Below you'll find 10 point defects in crystals that contain aluminium with their distance to the site's neighbours, substitution energy and change in volume per atom. These are calculated values. The method was SevenNet-0, run in SevenNet.

| crystal | crystal structure | defect | mean distance to neighbours (Å) | substitution energy (eV) | change in volume (%) |
|---|---|---|---|---|---|
| AlGaIn5N7 | R3m | Si-doped, cell of 42 atoms | 2.525 | 2.7 | 2.9 |
| AlGaInBSb4 | Cm | Pb-doped, cell of 32 atoms | 3.014 | 0.5 | 2.6 |
| AlCuSe2 | I-42d | Br-doped, cell of 32 atoms | 2.920 | 0.5 | 1.2 |
| La2Al7Cu | P4mm | Fe-doped, cell of 40 atoms | 2.350 | 0.3 | -0.3 |
| TiAl6W | C2/m | Cd-doped, cell of 24 atoms | 2.875 | 1.2 | 2.1 |
| Al3GaO6 | Cm | H-doped, cell of 40 atoms | 2.104 | 4.9 | 0.8 |
| AlIn5N6 | P3m1 | O-doped, cell of 36 atoms | 2.232 | -2.6 | 0.0 |
| ZrAl3 | I4/mmm | Ti-doped, cell of 32 atoms | 2.861 | 0.3 | -1.2 |
| Al3Ga | Cmmm | Si-doped, cell of 32 atoms | 2.841 | 0.4 | -0.2 |
| TiAl | WC type | Pb-doped, cell of 36 atoms | 2.959 | 1.0 | 0.9 |

Si-doped AlGaIn5N7 has the largest change in volume per atom in the table, at 2.9 %. Ti-doped ZrAl3 has the smallest, at -1.2 %. Crystals with a larger change in volume per atom mostly have a higher substitution energy as well. It is a tendency, not a strict rule. Against this, Pb-doped AlGaInBSb4 has a larger change in volume per atom than H-doped Al3GaO6 (2.6 % against 0.8 %). Its substitution energy, 0.5 eV, is lower than that of H-doped Al3GaO6, 4.9 eV. The defects are neutral. Their energies are for atoms exchanged with the pure elements.